The table below lists the calculated mean nearest-neighbour distance, formation energy, maximum zone-centre phonon frequency without LO shift and minimum optical phonon frequency of 16 crystals that contain sulfur. All values were obtained with LDA in SIESTA.

```
crystal,mean nearest-neighbour distance (Å),formation energy (eV/atom),"max. phonon at Γ, no LO shift (cm⁻¹)",min. optical phonon at Γ (cm⁻¹)
Li3TaS4 (P-43m),2.339,-1.23,482.11,76.95
Ca3CS (Pm-3m),2.587,-0.70,415.33,-107.01
MgScS2I (I-4m2),2.525,-1.67,397.66,33.42
Zr3HfS8 (P-43m),2.508,-1.64,391.80,19.86
PtReS4 (P2/m),2.361,-0.55,389.01,102.70
GaS (P6_3/mmc),2.328,-0.76,372.32,26.24
ReSeS (P-6m2),2.463,-0.28,352.72,31.28
ZnHgS2 (R3m),2.364,-0.58,343.11,33.16
PtSnS4 (C2/m),2.417,-0.60,338.83,97.20
TiSnSe3S (Cm),2.534,-0.79,324.73,51.25
HfSnSe2S2 (Pm),2.568,-0.97,314.02,50.93
HgPbS2 (R-3m),2.775,-0.45,250.66,67.11
In4Te2SeS (P3m1),2.702,-0.40,241.52,22.12
Ge2SeS (R-3m),2.712,-0.35,208.01,-69.53
SnPb4Te3S2 (C2/m),2.977,-0.48,190.79,-37.53
Ge2SeS (P4/mmm),2.739,-0.33,137.27,-101.79
```

Among these crystals, ReSeS has the highest formation energy, at −0.28 eV/atom, and MgScS2I the lowest, at −1.67 eV/atom. A higher maximum zone-centre phonon frequency without LO shift usually goes along with a lower formation energy, although the pattern is not strict. One departure from the rule concerns PtReS4 and HfSnSe2S2. Although PtReS4 has the higher maximum zone-centre phonon frequency without LO shift (389.01 cm⁻¹, compared with 314.02 cm⁻¹), its formation energy of −0.55 eV/atom is higher than the −0.97 eV/atom of HfSnSe2S2. A further departure from the trend concerns ReSeS and SnPb4Te3S2. Although the maximum zone-centre phonon frequency without LO shift of ReSeS is higher, at 352.72 cm⁻¹ compared with 190.79 cm⁻¹, its formation energy is higher, with −0.28 eV/atom against −0.48 eV/atom for SnPb4Te3S2. Similar maximum zone-centre phonon frequencies without LO shift of 391.80 cm⁻¹ and 389.01 cm⁻¹ conceal a clear difference in formation energy between Zr3HfS8 and PtReS4: −1.64 eV/atom compared with −0.55 eV/atom. The phonon frequencies in the table follow the usual convention, in which an imaginary frequency is written as a negative number. Any such value signals that the structure cannot remain stable in this form. It should be kept in mind that such calculations say nothing about whether every one of these crystals can be synthesised. Some are known only as theoretical structures.